Crystals of space group Cmc2_1: computed density, formation energy, effective hole mass and volume per atom

For 7 crystals of space group Cmc2_1 we compute the density, formation energy, effective hole mass and volume per atom with rev-vdW-DF2 in VASP. The table gives the values.

| crystal | density (g/cm³) | formation energy (eV/atom) | hole mass (mₑ) | volume per atom (Å³) |
|---|---|---|---|---|
| Sn2SbS2Cl3 | 3.92 | -0.77 | 1.918 | 28.07 |
| Sn2SbS2Br3 | 4.69 | -0.71 | 1.902 | 29.36 |
| Sn2SbS2I3 | 5.22 | -0.61 | 0.918 | 31.95 |
| GeSnO2 | 5.62 | -1.26 | 1.008 | 16.51 |
| Sn4Te3S | 6.03 | -0.34 | 0.263 | 30.62 |
| ZnSnO2 | 6.51 | -1.32 | 0.645 | 13.77 |
| CdSnO2 | 7.13 | -1.25 | 0.607 | 15.31 |

Sorting by effective hole mass, we find that the density mostly falls as the effective hole mass rises. GeSnO2 departs from this tendency. Its effective hole mass is larger than that of Sn2SbS2I3 (1.008 mₑ against 0.918 mₑ), but its density is higher (5.62 g/cm³ against 5.22 g/cm³). Averaging over the 3 crystals that contain antimony, we obtain an effective hole mass of 1.579 mₑ. The remaining crystals average 0.631 mₑ. The effective hole mass falls steadily through the series Sn2SbS2Cl3 1.918 mₑ, Sn2SbS2Br3 1.902 mₑ, Sn2SbS2I3 0.918 mₑ, in which one element descends its group. Sn2SbS2Cl3 gives the largest effective hole mass, 1.918 mₑ. At the other end, Sn4Te3S gives 0.263 mₑ.